**Computed minimum direct gaps of crystals of three elements**

For 15 crystals of three elements I calculated the minimum direct gaps with PBEsol, running the calculations in PySCF 2.15.1. The results are in the table that follows. For the structures themselves I relied on a prior relaxation with LDA. The mean atomic mass is given by the formula and does not depend on the calculations.

| crystal | structure | mean atomic mass (u) | minimum direct gap (eV) |
|---|---|---|---|
| La2SO2 | P-3m1 | 68 | 3.39 |
| SiGeO4 | Cmmm | 27 | 3.18 |
| CsCaH3 | cubic perovskite | 35 | 3.04 |
| SrTiO3 | cubic perovskite | 37 | 2.20 |
| SnSiO4 | Cmmm | 35 | 2.15 |
| Li2MnO3 | C2/m | 19 | 2.04 |
| LuNbO4 | P-4m2 | 55 | 1.80 |
| HfSiO4 | Cmmm | 45 | 1.72 |
| YNiSb | half-Heusler | 90 | 1.35 |
| CsPbBr3 | I4/mcm | 116 | 1.33 |
| CsPbBr3 | Amm2 | 116 | 1.33 |
| K4CdP2 | R-3m | 47 | 1.15 |
| CsPbBr3 | cubic perovskite | 116 | 1.04 |
| Ag3SbS3 | R3c | 77 | 0.69 |
| Zn5HgSe6 | P3m1 | 83 | 0.36 |

The largest minimum direct gap in the table belongs to La2SO2, at 3.39 eV, and the smallest to Zn5HgSe6, at 0.36 eV. On the whole, the mean atomic mass is lower where the minimum direct gap is larger, though not in every case. La2SO2 and Li2MnO3 go against this: with 3.39 eV against 2.04 eV, La2SO2 has the larger minimum direct gap, while its mean atomic mass (68 u) is higher than that of Li2MnO3 (19 u). Comparing CsPbBr3 (I4/mcm) with Ag3SbS3 gives another exception. With 1.33 eV against 0.69 eV, the minimum direct gap of CsPbBr3 (I4/mcm) is larger, whereas its mean atomic mass is higher: 116 u against 77 u. The mean minimum direct gap is 2.35 eV for the 7 crystals that contain oxygen and 1.29 eV for all other crystals here.